The table holds the minimum optical phonon frequency, maximum zone-centre phonon frequency without LO shift and mean nearest-neighbour distance of 8 crystals that contain scandium. All values are my own calculations with PET-OMat-S, run in UPET 0.3.1.

| crystal | min. optical phonon at Γ (cm⁻¹) | max. phonon at Γ, no LO shift (cm⁻¹) | mean nearest-neighbour distance (Å) |
|---|---|---|---|
| SmScIr4 (F-43m) | 32.1 | 225.09 | 2.812 |
| Sc2V2CoCu (P4/mmm) | 90.3 | 238.59 | 2.675 |
| Y2Sc2AlN5 (Cm) | -245.4 | 591.00 | 2.157 |
| YScBN3 (P3m1) | -514.2 | 695.27 | 2.147 |
| YScGa2N4 (P4mm) | -244.4 | 733.67 | 2.047 |
| Y2Sc2AlN5 (I4mm) | -257.3 | 774.99 | 2.161 |
| ScRe2SiC (Cmcm) | 74.5 | 929.40 | 2.179 |
| NaScI2N2 (P4/mbm) | 26.4 | 1826.32 | 2.307 |

Crystals with a higher minimum optical phonon frequency mostly have a larger mean nearest-neighbour distance as well, though not without exceptions. Compare YScGa2N4 with Y2Sc2AlN5 (I4mm): the first has the higher minimum optical phonon frequency (-244.4 cm⁻¹ against -257.3 cm⁻¹) and still the smaller mean nearest-neighbour distance (2.047 Å against 2.161 Å). I get a mean minimum optical phonon frequency of -315.3 cm⁻¹ for the 4 crystals that contain yttrium and 55.8 cm⁻¹ for the remaining ones. A negative value in this table of phonon frequencies stands for an imaginary frequency. I take that to mean the structure is not stable in this form. I cannot tell from these calculations whether every one of these crystals can be made. Some are known only on paper.